How crystals of space group Fmmm compare in density and volume per atom

None of the numbers below were measured. The density and volume per atom of these 19 crystals of space group Fmmm were calculated with PBEsol in the unnamed plane-wave code.

| crystal | density (g/cm³) | volume per atom (Å³) |
|---|---|---|
| Ti | 4.4 | 17.9 |
| Zn | 7.5 | 14.4 |
| Cu | 8.9 | 11.9 |
| I | 5.6 | 37.4 |
| Fe | 8.5 | 10.9 |
| Cd | 8.9 | 21.0 |
| Hf | 12.6 | 23.5 |
| Nb | 8.4 | 18.3 |
| In | 7.5 | 25.5 |
| Bi | 11.5 | 30.1 |
| Ge | 6.5 | 18.5 |
| Tl | 11.5 | 29.4 |
| V | 6.5 | 12.9 |
| Re | 19.8 | 15.6 |
| Cr | 7.4 | 11.6 |
| Ir | 20.5 | 15.5 |
| Hg | 13.9 | 24.0 |
| K | 0.9 | 72.7 |
| Sn | 7.3 | 26.9 |

Ir has the highest density in the table, at 20.5 g/cm³, and K the lowest, at 0.9 g/cm³. Knowing the density of a crystal here tells you little about its volume per atom. To get the density of a crystal, divide the mean atomic mass by the volume per atom. Taking the mass in u and the volume in Å³, the result times 1.6605 is the density in g/cm³.